For 9 crystals that contain tellurium, the mean nearest-neighbour distance, maximum zone-centre phonon frequency without LO shift and formation energy were calculated with PET-OMat-S, using UPET. The results are gathered in the table below.

| crystal | structure | mean nearest-neighbour distance (Å) | max. phonon at Γ, no LO shift (cm⁻¹) | formation energy (eV/atom) |
|---|---|---|---|---|
| FeTe | NiAs type | 2.62 | 167 | 0.0781 |
| Hg4TeSeS2 | P-4m2 | 2.67 | 219 | -0.1341 |
| Ga2TeS | R-3m | 2.77 | 141 | -0.2293 |
| MnCdTe2 | R3m | 2.77 | 179 | -0.2844 |
| PdPtTe2 | P-3m1 | 2.82 | 153 | -0.3054 |
| Nb3Te5Se | Cm | 2.73 | 264 | -0.4375 |
| Li2GaPTe | P4/mmm | 2.57 | 404 | -0.4758 |
| Cd6Te3SeS2 | P31m | 2.67 | 245 | -0.5159 |
| Y3Te3N | P-62m | 2.59 | 604 | -1.4340 |

The formation energy ranges from -1.4340 eV/atom for Y3Te3N to 0.0781 eV/atom for FeTe. Crystals with a higher formation energy tend to have a lower maximum zone-centre phonon frequency without LO shift. An exception is Hg4TeSeS2. Its formation energy (-0.1341 eV/atom) is higher than that of PdPtTe2 (-0.3054 eV/atom), while its maximum zone-centre phonon frequency without LO shift (219 cm⁻¹) is higher than that of PdPtTe2 (153 cm⁻¹).